## Point defects in crystals that contain aluminium and their maximum gap near the Fermi level and maximum atomic spin moment

We calculated the maximum gap near the Fermi level and maximum atomic spin moment of 18 point defects in crystals that contain aluminium at the PBE level with SIESTA. The values are listed in the table below. The atomic positions and cell parameters used were those obtained from a previous PBEsol relaxation.

```json
[
  {"crystal": "Al3InAs3P", "crystal structure": "Pm", "defect": "P interstitial, cell of 33 atoms", "max. gap near the Fermi level (eV)": 0.65, "max. spin moment of an atom (μB)": 0.23},
  {"crystal": "Li4TaAlO6", "crystal structure": "Amm2", "defect": "Li vacancy (5-fold site), cell of 35 atoms", "max. gap near the Fermi level (eV)": 3.17, "max. spin moment of an atom (μB)": 0.23},
  {"crystal": "Y2AlGaO6", "crystal structure": "R3", "defect": "Hf-doped, cell of 40 atoms", "max. gap near the Fermi level (eV)": 3.97, "max. spin moment of an atom (μB)": 0.40},
  {"crystal": "Al2O3", "crystal structure": "R-3c", "defect": "8.33% P", "max. gap near the Fermi level (eV)": 1.62, "max. spin moment of an atom (μB)": 0.56},
  {"crystal": "GaAl3N4", "crystal structure": "P-43m", "defect": "Ga vacancy, cell of 31 atoms", "max. gap near the Fermi level (eV)": 2.59, "max. spin moment of an atom (μB)": 0.63},
  {"crystal": "AlInO3", "crystal structure": "C2/m", "defect": "In vacancy, cell of 29 atoms", "max. gap near the Fermi level (eV)": 2.48, "max. spin moment of an atom (μB)": 0.64},
  {"crystal": "AlGaO3", "crystal structure": "C2/m", "defect": "Pb-doped, cell of 30 atoms", "max. gap near the Fermi level (eV)": 1.64, "max. spin moment of an atom (μB)": 0.24},
  {"crystal": "YAl2InN4", "crystal structure": "P-42m", "defect": "25% C", "max. gap near the Fermi level (eV)": 0.67, "max. spin moment of an atom (μB)": 0.55},
  {"crystal": "AlBN2", "crystal structure": "P3m1", "defect": "N vacancy (next to 1 B), −1% biaxial strain in the (0001) plane, cell of 35 atoms", "max. gap near the Fermi level (eV)": 2.59, "max. spin moment of an atom (μB)": 0.45},
  {"crystal": "Al3BN4", "crystal structure": "P-42m", "defect": "Al vacancy (site 2 of 2), +2.4% biaxial strain in the (001) plane, cell of 31 atoms", "max. gap near the Fermi level (eV)": 2.30, "max. spin moment of an atom (μB)": 0.53},
  {"crystal": "LiAl5O8", "crystal structure": "Pmna", "defect": "Al vacancy (site 3 of 3), cell of 27 atoms", "max. gap near the Fermi level (eV)": 4.31, "max. spin moment of an atom (μB)": 0.51},
  {"crystal": "AlGa2InO6", "crystal structure": "R3", "defect": "In vacancy, cell of 39 atoms", "max. gap near the Fermi level (eV)": 2.48, "max. spin moment of an atom (μB)": 0.51},
  {"crystal": "ScAl2InO6", "crystal structure": "R3", "defect": "F interstitial, cell of 41 atoms", "max. gap near the Fermi level (eV)": 2.98, "max. spin moment of an atom (μB)": 0.18},
  {"crystal": "YAlO3", "crystal structure": "R32", "defect": "H interstitial, cell of 41 atoms", "max. gap near the Fermi level (eV)": 3.63, "max. spin moment of an atom (μB)": 0.34},
  {"crystal": "AlAgO2", "crystal structure": "P6_3/mmc", "defect": "12.5% Hg, +1% biaxial strain in the (0001) plane", "max. gap near the Fermi level (eV)": 0.58, "max. spin moment of an atom (μB)": 0.19},
  {"crystal": "AlInCu2O4", "crystal structure": "P-3m1", "defect": "In vacancy, cell of 31 atoms", "max. gap near the Fermi level (eV)": 1.16, "max. spin moment of an atom (μB)": 0.27},
  {"crystal": "Al2AsP", "crystal structure": "R3m", "defect": "As vacancy, +1.2% biaxial strain in the (0001) plane, cell of 51 atoms", "max. gap near the Fermi level (eV)": 1.10, "max. spin moment of an atom (μB)": 0.33},
  {"crystal": "AlGaIn2N4", "crystal structure": "P2_1", "defect": "Fe-doped, cell of 32 atoms", "max. gap near the Fermi level (eV)": 0.57, "max. spin moment of an atom (μB)": 3.77}
]
```

The maximum atomic spin moment and the maximum gap near the Fermi level do not appear to be correlated in any obvious way for these crystals.